**Crystals of space group I-4, with calculated band gaps**

This table gives the band gaps of 9 crystals of space group I-4. The values come from MS2 calculations run in VASP. These calculations start from structures relaxed with PBE. The mean atomic mass follows directly from the formula of each crystal.

| crystal | mean atomic mass (u) | band gap (eV) |
|---|---|---|
| ZrHfGe2O8 | 45.2 | 4.19 |
| Hf2SiGeO8 | 48.8 | 4.70 |
| ZnHgSiS4 | 60.3 | 2.04 |
| SrHfTiPbO6 | 61.7 | 2.82 |
| ZrWS4 | 67.2 | 0.00 |
| ZnHgSiSe4 | 87.1 | 1.51 |
| ZnHgSiTe4 | 114.9 | 1.30 |
| BaCoSnTe4 | 117.9 | 0.20 |
| BaCuSnTe4 | 118.6 | 0.00 |

As a rule, a higher mean atomic mass comes with a smaller band gap. The trend is clear but not strict. ZnHgSiTe4 and ZrWS4 go against this tendency. ZnHgSiTe4 has the higher mean atomic mass of the two (114.9 u against 67.2 u). Yet its band gap is larger (1.30 eV against 0.00 eV). For the 3 crystals that contain oxygen, the band gap averages 3.90 eV. For all others it averages 0.84 eV.